# Calculated net spin moment per atom and band gap on the k-point mesh of crystals of three elements

The net spin moment per atom and band gap on the k-point mesh given below for 13 crystals of three elements were obtained from r2SCAN calculations performed with VASP 6.6.1. The atomic positions and cell parameters used were those obtained from a previous PBE+U relaxation. Gaps under 0.1 eV are given as zero.

| crystal | structure | net moment per atom (μB) | gap on the k-point mesh (eV) |
|---|---|---|---|
| CrPtO3 | R-3 | 0.000 | 0.00 |
| Ta2FeO6 | P4_2/mnm | 0.444 | 0.86 |
| CoPb2F6 | Cmce | 0.333 | 1.76 |
| Cs3Co2F9 | P6_3/mmc | 0.572 | 0.87 |
| Cr2Te2O9 | Fdd2 | 0.154 | 1.00 |
| V4Cu2O9 | P-3c1 | 0.267 | 0.00 |
| CoNi2O4 | spinel | 0.001 | 0.00 |
| Fe3PF12 | I4/mmm | 0.237 | 0.00 |
| CoAgF4 | P2_13 | 0.667 | 0.52 |
| CoSnF4 | P2_12_12_1 | 0.000 | 1.77 |
| KV2F7 | Cmmm | 0.000 | 1.50 |
| Fe2SiO4 | Pnma | 0.000 | 0.45 |
| Sc2Cr4O9 | Pbam | 0.000 | 1.44 |

The data do not reveal any clear connection between the net spin moment per atom and the band gap on the k-point mesh.